# Indium-doped crystals: distance to the site's neighbours, maximum gap near the Fermi level and change in volume per atom

The table below lists the distance to the site's neighbours, maximum gap near the Fermi level and change in volume per atom of 12 indium-doped crystals, all calculated with r2SCAN in VASP 6.6.1.

```
crystal    crystal structure                      defect  mean distance to neighbours (Å)  max. gap near the Fermi level (eV)  change in volume (%)
MgWO4                   P2/c  In-doped, cell of 24 atoms                           2.1625                               3.562                  3.08
ZrSn3O8                 Immm  In-doped, cell of 24 atoms                           2.1526                               2.591                  1.49
MgMoO4                  P2/c  In-doped, cell of 24 atoms                           2.1569                               2.460                  2.83
Cd2HgF6                P-3m1  In-doped, cell of 36 atoms                           2.2193                               2.268                  0.59
CsCdBr3             P6_3/mmc  In-doped, cell of 30 atoms                           2.8971                               2.013                  1.20
MgZnSe2                I-42d  In-doped, cell of 32 atoms                           2.7439                               1.894                  1.81
SiGe5N8                  I-4  In-doped, cell of 28 atoms                           2.0875                               1.751                  3.42
TlPbI3                  Cmcm  In-doped, cell of 30 atoms                           3.1438                               1.217                 -1.24
ZnHgS2                  P3m1  In-doped, cell of 36 atoms                           2.5803                               0.659                  2.51
SiGe                      Cm  In-doped, cell of 30 atoms                           2.5667                               0.548                  1.89
SnPb4Te5                R-3m  In-doped, cell of 30 atoms                           3.2079                               0.490                 -0.97
Mg5Te3Se2               R-3m  In-doped, cell of 30 atoms                           2.9768                               0.389                  1.49
```

At the top end of the change in volume per atom range sits In-doped SiGe5N8 with 3.42 %, and at the bottom end sits In-doped TlPbI3 with -1.24 %. In most cases, the crystals with a larger change in volume per atom show a smaller distance to the site's neighbours. Exceptions exist. For In-doped ZnHgS2, the change in volume per atom is 2.51 % and the distance to the site's neighbours 2.5803 Å, for In-doped ZrSn3O8 they are 1.49 % and 2.1526 Å, so the change in volume per atom of In-doped ZnHgS2 is larger while its distance to the site's neighbours is larger. A mean change in volume per atom of 2.47 % applies to the 3 crystals that contain oxygen, against 1.19 % for all other entries.